# Calculated volume per atom and band gap for crystals of space group Imma

The table below lists volume per atom and band gap for 7 crystals of space group Imma, calculated with PBEsol in Quantum ESPRESSO.

| crystal | volume per atom (Å³) | band gap (eV) |
|---|---|---|
| YAlO3 | 10.088 | 4.4 |
| LaAlO3 | 10.830 | 3.7 |
| ScAlO3 | 9.488 | 3.5 |
| RuW | 14.841 | 0.0 |
| AlCuPt | 13.242 | 0.0 |
| ZrHfC2 | 12.479 | 0.0 |
| MgTiPtO4 | 11.852 | 0.0 |

Broadly, a larger volume per atom comes with a smaller band gap in this table, although the pattern is not strict. The tendency does not hold for YAlO3 and ScAlO3. Although YAlO3 has the larger volume per atom, 10.088 Å³ compared with 9.488 Å³, its band gap of 4.4 eV is larger than the 3.5 eV of ScAlO3.